Density of states near the Fermi level, mean nearest-neighbour distance and net spin moment per atom of films with (110) faces

Below are 8 films with (110) faces. For each, the table gives density of states near the Fermi level, mean nearest-neighbour distance and net spin moment per atom as calculated with PBE in GPAW.

| crystal | crystal structure | film | DOS within 0.2 eV of the Fermi level (states/eV per atom) | mean nearest-neighbour distance (Å) | net moment per atom (μB) |
|---|---|---|---|---|---|
| HfGa2Co3(110) | – | 12 Å, Hf at the surface | 0.63 | 2.4776 | 0.0 |
| CrAu4(110) | I4/m | 9.2 Å | 0.49 | 2.8189 | 0.8 |
| AlFeCo2(110) | P4/mmm | 8.1 Å | 0.63 | 2.4194 | 1.2 |
| MnGa(110) | P4/mmm | 11.5 Å | 0.66 | 2.6286 | 1.4 |
| MnZn(110) | CsCl type | 4.2 Å | 1.43 | 2.6308 | 1.8 |
| FeNi(110) | P4/nmm | 5.3 Å | 1.17 | 2.4678 | 1.8 |
| Fe2CoAg(110) | Pmmm | 6.4 Å | 1.12 | 2.4608 | 1.8 |
| Fe(110) | bcc | 22.0 Å | 1.04 | 2.4574 | 2.3 |

MnZn(110) has the highest density of states near the Fermi level in the table, 1.43 states/eV per atom. CrAu4(110) has the lowest density of states near the Fermi level, 0.49 states/eV per atom. There is a tendency here. Crystals with a higher density of states near the Fermi level usually have a larger net spin moment per atom. Compare MnZn(110) with Fe(110). MnZn(110) has the higher density of states near the Fermi level (1.43 states/eV per atom against 1.04 states/eV per atom), but its net spin moment per atom is smaller (1.8 μB against 2.3 μB).